# Log entry: density of states near the Fermi level, formation energy and density of crystals that contain chromium

For 12 crystals that contain chromium we now have density of states near the Fermi level, formation energy and density, calculated at the PBE level in VASP. They are all in the table.

```
crystal,DOS within 0.2 eV of the Fermi level (states/eV per atom),formation energy (eV/atom),density (g/cm³)
Mn3Cr3Bi2 (P-6m2),0.888,0.4511,9.73
NbCrW2C4 (Pmm2),0.387,-0.1102,11.29
Cr3Ge (Pm-3n),0.784,-0.1111,7.89
Cr2C (P-31m),0.995,-0.1217,6.52
Ti4Cr2AlSn (R-3m),0.527,-0.1529,5.83
Cr2Te3 (R-3),0.290,-0.2052,6.39
Cr2AsP (P-6m2),0.650,-0.2774,5.84
Cr3AlB4 (Pmmm),0.495,-0.4373,5.38
NbCr2CN2 (P3m1),0.368,-0.4425,7.12
NaCrWS4 (P2/m),0.278,-0.7055,4.59
TaCrN2 (P4/mmm),0.462,-0.7140,10.83
Zr2HfCrN4 (R3m),0.269,-1.4217,8.73
```

There is a general tendency for a higher formation energy to come with a higher density of states near the Fermi level. Not every pair follows it. For NbCrW2C4 the formation energy is -0.1102 eV/atom and for Cr2AsP it is -0.2774 eV/atom, but the density of states near the Fermi level of NbCrW2C4 (0.387 states/eV per atom) is lower than that of Cr2AsP (0.650 states/eV per atom).